Worked example: minimum optical phonon frequency, bulk modulus, volume per atom and maximum zone-centre phonon frequency without LO shift of crystals of three elements

The table below lists the minimum optical phonon frequency, bulk modulus, volume per atom and maximum zone-centre phonon frequency without LO shift of 9 crystals of three elements, all calculated with PET-OMat-S in UPET.

| crystal | min. optical phonon at Γ (cm⁻¹) | bulk modulus (GPa) | volume per atom (Å³) | max. phonon at Γ, no LO shift (cm⁻¹) |
|---|---|---|---|---|
| TaIrSi (half-Heusler) | 193.61 | 205 | 17.6 | 284 |
| Ti2AlGa (Cmmm) | 128.72 | 109 | 16.0 | 319 |
| TiMoN2 (Cc) | 108.33 | 269 | 10.0 | 613 |
| Li2P2C (I4/mmm) | 106.05 | 21 | 24.2 | 1221 |
| CaIn2Si2 (P4mm) | 76.11 | 42 | 28.5 | 352 |
| CaTiCo10 (P6/mmm) | 35.07 | 139 | 13.1 | 342 |
| BaHfTe3 (Pnma) | 15.93 | 42 | 34.8 | 162 |
| LuCo3Ag2 (P6/mmm) | -48.78 | 121 | 16.0 | 262 |
| PdWS4 (Imma) | -109.07 | 40 | 20.4 | 355 |

As a general tendency, where the volume per atom is larger, the bulk modulus is lower. Compare BaHfTe3 with Li2P2C. The volume per atom of BaHfTe3 is larger (34.8 Å³ against 24.2 Å³), while its bulk modulus is higher (42 GPa against 21 GPa).

Looking down the bulk modulus column, the values run from 21 GPa for Li2P2C up to 269 GPa for TiMoN2. Taking the 3 crystals that contain titanium on their own, we find a mean bulk modulus of 172 GPa. For the remainder the mean is 78 GPa. Where a phonon frequency is listed as negative, it is in fact imaginary. Such a mode indicates that this form of the structure is unstable.